I ran PET-OMat-S calculations in UPET 0.3.1 for 17 crystals of space group P-6m2, and the table collects the resulting elastic constant C44 and shear modulus.

| crystal | C44 (GPa) | shear modulus (GPa) |
|---|---|---|
| TaV4N5 | 208.0 | 243 |
| VMoN2 | 171.8 | 195 |
| Hf2W3N5 | 98.3 | 145 |
| Ru6WMo | 106.5 | 110 |
| ZrCo6SiGe5 | 72.6 | 94 |
| Fe2SiGe | 84.9 | 87 |
| Mn4AlInC2 | 81.4 | 85 |
| Co6NiAg | 68.2 | 73 |
| GaIn5N6 | 74.0 | 55 |
| InNi4Sb | 20.2 | 31 |
| LiY2ZnIn2 | 32.4 | 29 |
| SrAlSn | 21.8 | 27 |
| Co3Au3Sn2 | 45.4 | 19 |
| Ni2PI | 5.3 | 16 |
| InCu9Sn2 | 37.5 | 15 |
| KTiAsCl2 | 16.5 | 9 |
| La2ZnP2Te | 0.5 | 6 |

Crystals with a higher elastic constant C44 mostly turn out to have a higher shear modulus as well. The tendency does not hold for Co3Au3Sn2 compared with InNi4Sb. Although the elastic constant C44 of Co3Au3Sn2 is higher (45.4 GPa against 20.2 GPa), its shear modulus, 19 GPa, is lower than the 31 GPa of InNi4Sb. Likewise, Mn4AlInC2 has a higher elastic constant C44 than ZrCo6SiGe5 (81.4 GPa and 72.6 GPa), while the shear modulus of Mn4AlInC2, 85 GPa, is lower than the 94 GPa of ZrCo6SiGe5. If I sort the table by elastic constant C44, TaV4N5 comes out on top at 208.0 GPa and La2ZnP2Te at the bottom at 0.5 GPa. Splitting the table in two, I get a mean elastic constant C44 of 138.0 GPa for the 4 crystals that contain nitrogen and of 45.6 GPa for the rest.